## Results for crystals of three elements: formation energy and density of states near the Fermi level

Quantum ESPRESSO calculations at the LDA level provide the formation energy and density of states near the Fermi level listed here for 14 crystals of three elements.

| crystal | formation energy (eV/atom) | DOS within 0.2 eV of the Fermi level (states/eV per atom) |
|---|---|---|
| Nb2VN3 (P-6m2) | -1.53 | 0.153 |
| TaMoN2 (P-3m1) | -1.11 | 0.384 |
| ScRuGe (P-62m) | -0.85 | 0.302 |
| WMo3N4 (P-3m1) | -0.81 | 0.429 |
| TiAlNi2 (Heusler) | -0.67 | 0.838 |
| LiIn2Pt (Heusler) | -0.57 | 0.245 |
| Al6CoPt (P-6m2) | -0.47 | 0.346 |
| NiRu2Si6 (Immm) | -0.44 | 0.360 |
| Ni3PbS4 (Pmmm) | -0.38 | 0.451 |
| Sn2AsI (R-3m) | -0.32 | 0.128 |
| TaCo2Cu (P4/mmm) | -0.20 | 0.161 |
| Al6CoCu (P-6m2) | -0.18 | 0.384 |
| In3Ag2Au (Amm2) | -0.03 | 0.293 |
| Cu2BrN (C2) | 0.24 | 0.536 |

For this set of crystals, formation energy and density of states near the Fermi level vary without any clear connection. Of all entries, Cu2BrN has the highest formation energy, at 0.24 eV/atom, and Nb2VN3 the lowest, at -1.53 eV/atom. Formation energy averages -0.05 eV/atom among the 3 crystals that contain copper and -0.65 eV/atom among the others.